**Crystals that contain nitrogen: calculated minimum direct gaps**

For 10 crystals that contain nitrogen, the minimum direct gaps listed here were calculated with rev-vdW-DF2, using CP2K. The structures used here had been relaxed beforehand with r2SCAN. The mean atomic mass is given by the chemical formula alone and was not calculated.

| crystal | minimum direct gap (eV) | mean atomic mass (u) |
|---|---|---|
| AlBN2 (R3m) | 4.102 | 16.5 |
| Sc3BN4 (P2_1/m) | 0.571 | 25.2 |
| Sc3AlN4 (P2_1/m) | 0.278 | 27.2 |
| Sc3AlN4 (R-3m) | 1.478 | 27.2 |
| Sc3GaN4 (P2_1/m) | 0.559 | 32.6 |
| ScGaN2 (Pmmn) | 1.497 | 35.7 |
| Sc3InN4 (P2_1/m) | 0.913 | 38.2 |
| YScGa4N6 (Cm) | 2.630 | 41.4 |
| Sc3In2N5 (Immm) | 1.113 | 43.5 |
| YInN2 (C2/m) | 1.345 | 57.9 |

Within this set, knowing the mean atomic mass gives no clear indication of the minimum direct gap. The minimum direct gap shows no consistent trend across the series Sc3BN4 0.571 eV, Sc3AlN4 (P2_1/m) 0.278 eV, Sc3GaN4 0.559 eV, Sc3InN4 0.913 eV. The minimum direct gap ranges from 0.278 eV for Sc3AlN4 (P2_1/m) to 4.102 eV for AlBN2.